# Point defects in crystals that contain silicon: calculated outward shift of the neighbours and maximum shift of a host atom

Using LAMMPS 22 Jul 2025 with Tersoff, we obtained the outward shift of the neighbours and maximum shift of a host atom of 7 point defects in crystals that contain silicon, listed below.

\begin{tabular}{lrrrr}
\hline
crystal & crystal structure & defect & mean outward shift of neighbours (Å) & max. shift of a host atom (Å) \\
\hline
Si2Ge & Cm & Ge vacancy (site 4 of 4), cell of 35 atoms & 0.18 & 0.23 \\
Si15Ge & Amm2 & Si vacancy (site 3 of 8), cell of 31 atoms & 0.17 & 0.21 \\
SiO2 & Ima2 & Si vacancy, cell of 35 atoms & 0.03 & 0.20 \\
SiGe15 & P3m1 & Ge vacancy (site 3 of 15), cell of 47 atoms & 0.13 & 0.14 \\
SiGe7 & Cmm2 & Ge vacancy (site 4 of 5), cell of 31 atoms & 0.10 & 0.12 \\
SiC & P6\_3mc & C vacancy (site 1 of 2), cell of 71 atoms & 0.07 & 0.08 \\
SiGe & Cm & Si-on-Ge antisite (site 4 of 6), cell of 36 atoms & -0.03 & 0.04 \\
\hline
\end{tabular}

In this set, the maximum shift of a host atom spans 0.04 Å (the Si-on-Ge antisite in SiGe) to 0.23 Å (the Ge vacancy in Si2Ge). The outward shift of the neighbours and the maximum shift of a host atom broadly rise together: where the outward shift of the neighbours is larger, the maximum shift of a host atom is mostly larger. For the Ge vacancy in SiGe7 and the Si vacancy in SiO2 the pattern is reversed: the Ge vacancy in SiGe7 leads in outward shift of the neighbours (0.10 Å against 0.03 Å), yet its maximum shift of a host atom is smaller (0.12 Å against 0.20 Å).